## Crystals that contain tellurium: volume per atom, density and formation energy

The following table gives the volume per atom, density and formation energy of 15 crystals that contain tellurium. The values are results of PBE calculations carried out in GPAW. Mean atomic masses were obtained from the formulae rather than computed.

```
crystal              structure  volume per atom (Å³)  density (g/cm³)  mean atomic mass (u)  formation energy (eV/atom)
Co2Pd2Te2SeS              P3m1                 17.83              8.1                  87.1                     -0.1589
GaCuTeSe                    Cc                 25.42              5.6                  85.0                     -0.3806
MnFeTe2                  P-3m1                 19.78              7.7                  91.5                     -0.0156
AlAgTe2                   R-3m                 24.96              6.5                  97.5                     -0.2133
Ni4Te3Se                 P-3m1                 17.73              8.2                  87.1                     -0.1853
LaFeTe3       cubic perovskite                 28.25              6.8                 115.5                     -0.4399
CdTe                    P3_221                 31.95              6.2                 120.0                     -0.3538
Mg5HgTe3S3                P3m1                 29.03              3.8                  66.8                     -0.8998
Ba2Te3                  I4_1md                 39.61              5.5                 131.5                     -1.3662
Cd3Te2S                  P-3m1                 25.78              6.7                 104.1                     -0.3194
Cd6Te2SeS3                P3m1                 29.65              5.2                  92.1                     -0.5525
InTe                    I4/mcm                 33.24              6.1                 121.2                     -0.2858
HgCdTe2                  F-43m                 36.30              6.5                 142.1                     -0.3295
Hg2Sn2TeS3                Pmmm                 25.04              7.1                 107.8                     -0.2001
Ni2TeO6               P4_2/mnm                 10.20              6.2                  37.9                     -0.8118
```

- Sorting the table by density shows the formation energy increasing for the most part.
- LaFeTe3 and InTe do not fit the pattern. With 6.8 g/cm³, LaFeTe3 has a higher density than InTe with 6.1 g/cm³, yet the formation energy of LaFeTe3 (-0.4399 eV/atom) is lower than that of InTe (-0.2858 eV/atom).
- Another exception is found for Ni2TeO6 and GaCuTeSe. The density of Ni2TeO6 (6.2 g/cm³) is higher than that of GaCuTeSe (5.6 g/cm³), whereas the formation energy of Ni2TeO6, at -0.8118 eV/atom, is lower than the -0.3806 eV/atom obtained for GaCuTeSe.
- The density hardly separates GaCuTeSe (5.6 g/cm³) from Ba2Te3 (5.5 g/cm³), yet the formation energy does, at -0.3806 eV/atom and -1.3662 eV/atom.
- Ni4Te3Se shows the highest density in the table (8.2 g/cm³), Mg5HgTe3S3 the lowest (3.8 g/cm³).